We calculated the volume per atom, band gap and density of 10 crystals of space group C2/c that contain nitrogen with r2SCAN in the unnamed plane-wave code. The results are collected in the table. The mean atomic mass is derived from the composition and does not depend on the calculations.

```
crystal   volume per atom (Å³)  band gap (eV)  density (g/cm³)  mean atomic mass (u)
Mg3Al2N4                10.784            3.5            3.129                  20.3
Sc2AlN3                 10.432            0.9            4.216                  26.5
ScAlGaN3                 9.752            2.4            5.213                  30.6
YScAlN3                 11.610            1.0            4.836                  33.8
Sc3InN4                 11.694            1.4            5.427                  38.2
YScGaN3                 11.997            1.4            5.666                  40.9
ScGaInN3                11.215            2.1            6.700                  45.3
TiNb2N3                 10.353            0.0            7.370                  45.9
BaN2                    18.472            0.0            4.955                  55.1
ZrHfTiN3                11.142            0.0            8.932                  59.9
```

With nearly equal mean atomic mass, 45.3 u for ScGaInN3 and 45.9 u for TiNb2N3, the two crystals still differ clearly in band gap, 2.1 eV compared with 0.0 eV. In general, the band gap is smaller where the mean atomic mass is higher. The tendency fails for ScGaInN3 and Sc2AlN3. Although ScGaInN3 has the higher mean atomic mass, 45.3 u against 26.5 u, its band gap of 2.1 eV is larger than the 0.9 eV of Sc2AlN3. Crystals that contain aluminium, 4 in this table, reach a mean band gap of 1.9 eV. The remaining crystals have a mean of 0.8 eV.